## Films with (001) faces: band gap, ionisation energy and electron affinity

This table lists 10 films with (001) faces with their band gap, ionisation energy and electron affinity. All values were calculated with PBE in ABINIT 10.8.3.

```
crystal,crystal structure,film,band gap (eV),ionisation energy (eV),electron affinity (eV)
YTaO4(001),P2_1/c,7.5 Å,4.0,6.1,2.10
RbF(001),rock salt,14.4 Å,4.8,5.7,0.83
Si(001),diamond,"8.2 Å, H-capped",1.5,5.2,3.66
MgO(001),rock salt,6.4 Å,3.5,5.3,1.80
TiGe2O6(001),C2,5.9 Å,2.8,7.8,4.98
TlI(001),rock salt,3.6 Å,2.7,5.3,2.60
KI(001),rock salt,7.2 Å,4.0,5.8,1.82
Si2SnO6(001),–,"8 Å, Sn at the surface",0.2,4.7,4.46
KBH4(001),F-43m,10.0 Å,5.8,6.7,0.92
Sc2AlN3(001),I4/mmm,19.6 Å,0.2,3.1,2.95
```

- At the top end of the electron affinity range stands TiGe2O6(001) with 4.98 eV. The bottom end is RbF(001) with 0.83 eV.
- Crystals with a larger electron affinity mostly have a smaller band gap, though not every pair follows this.
- Not every pair follows this. TiGe2O6(001) has a larger electron affinity than Sc2AlN3(001), 4.98 eV against 2.95 eV, yet its band gap is larger: 2.8 eV against 0.2 eV.
- For the crystals that contain oxygen, 4 in number, the mean electron affinity is 3.33 eV. The rest come to 2.13 eV.